## Reading a table of lattice parameter a, basal-plane product of resistivity and mean free path and elastic constant C11 for crystals of space group I4/mmm that contain nitrogen

We calculated the lattice parameter a, basal-plane product of resistivity and mean free path and elastic constant C11 of 12 crystals of space group I4/mmm that contain nitrogen with PBEsol, running the calculations in VASP. The table gathers the results.

| crystal | a (Å) | basal-plane product of resistivity and mean free path (×10⁻¹⁶ Ω m²) | C11 (GPa) |
|---|---|---|---|
| Zr3CN2 | 3.2445 | 8.87 | 482 |
| Hf3C2N | 3.2297 | 13.03 | 534 |
| Zr2HfCN2 | 3.2287 | 8.97 | 499 |
| Zr2HfN3 | 3.2060 | 6.83 | 486 |
| HfNb2CN2 | 3.1522 | 6.02 | 517 |
| HfNb2N3 | 3.1212 | 4.80 | 520 |
| ZrTi2N3 | 3.0793 | 6.32 | 515 |
| TiNb2N3 | 3.0629 | 4.63 | 542 |
| HfTi2N3 | 3.0583 | 6.04 | 546 |
| Ti3C2N | 3.0154 | 11.61 | 542 |
| Ti2MoN3 | 2.9954 | 4.85 | 519 |
| Ti2VCN2 | 2.9444 | 6.24 | 597 |

Scanning the elastic constant C11 column, you will find the largest value for Ti2VCN2, at 597 GPa, and the smallest for Zr3CN2, at 482 GPa. Sort the rows by lattice parameter a and the elastic constant C11 mostly drops as you go, so a larger lattice parameter a usually means a lower elastic constant C11. Hf3C2N and ZrTi2N3 run against this tendency. Hf3C2N has the larger lattice parameter a of the two (3.2297 Å and 3.0793 Å), while its elastic constant C11 is higher (534 GPa and 515 GPa). Splitting the table helps here. Crystals that contain zirconium, 4 in all, average 496 GPa in elastic constant C11, and the rest average 540 GPa.